For this exercise we calculated the volumes per atom of 9 crystals of three elements with PBEsol, using VASP, and collected the results in the table. No calculation is behind the mean atomic mass. The formula of each crystal determines it.

| crystal | volume per atom (Å³) | mean atomic mass (u) |
|---|---|---|
| Li3BrO (Pm-3m) | 12.18 | 23.34 |
| CaTiO3 (cubic perovskite) | 11.35 | 27.19 |
| SrVO3 (cubic perovskite) | 11.12 | 37.31 |
| PbTiO3 (cubic perovskite) | 12.05 | 60.61 |
| Ga2AsP (P6_3/mmc) | 17.63 | 61.34 |
| MgCu2Br4 (P-1) | 25.23 | 67.29 |
| Cd2SeS (P3m1) | 26.55 | 83.96 |
| GaIn7As8 (F-43m) | 27.48 | 92.05 |
| CsAuBr3 (I4/mmm) | 32.99 | 113.92 |

Of the crystals in the table, CsAuBr3 has the largest volume per atom, 32.99 Å³, and SrVO3 has the smallest, 11.12 Å³. In most cases, the crystal with the higher mean atomic mass also has the larger volume per atom. The tendency does not hold for SrVO3 and Li3BrO. The mean atomic mass of SrVO3 is higher, 37.31 u against 23.34 u, but its volume per atom, 11.12 Å³, is smaller than that of Li3BrO, 12.18 Å³. Averaged over the 4 crystals that contain oxygen, the volume per atom is 11.68 Å³. For the remaining crystals the average is 25.98 Å³.